### Crystals that contain indium: formation energy, mean nearest-neighbour distance and density

This brief covers 10 crystals that contain indium. Their formation energy, mean nearest-neighbour distance and density, as listed in the table, were calculated with PBEsol in GPAW 26.7.0. Mean atomic mass is included as a quantity fixed by the formula, independent of the calculations.

```
crystal         structure  mean atomic mass (u)  formation energy (eV/atom)  mean nearest-neighbour distance (Å)  density (g/cm³)
In4Ag               P-6m2                 113.4                      0.0156                               3.0819             8.10
In2Ni3Bi2            C2/m                 117.7                     -0.0761                               2.6060            10.35
Al3InCu2             Fmm2                  53.8                     -0.0925                               2.5659             5.69
In3BiTe4Se2          Imm2                 122.2                     -0.1660                               2.9921             7.16
Al5In3Sb4As2P2         Cm                  73.6                     -0.2003                               2.5152             4.55
In2AsP              F-43m                  83.9                     -0.2064                               2.5698             5.23
Ga3InAsP3            Amm2                  61.5                     -0.3152                               2.4022             4.57
In2CuAsS2           I-4m2                  72.0                     -0.3826                               2.4293             5.18
InCdPS                R3m                  72.6                     -0.4224                               2.5180             4.82
Al3InB2N6              Cm                  25.1                     -0.7178                               1.6665             3.57
```

A higher formation energy is, for the most part, accompanied by a larger mean nearest-neighbour distance. Ga3InAsP3 and InCdPS run against this tendency. The formation energy of Ga3InAsP3 is higher (-0.3152 eV/atom against -0.4224 eV/atom), yet its mean nearest-neighbour distance is smaller (2.4022 Å against 2.5180 Å).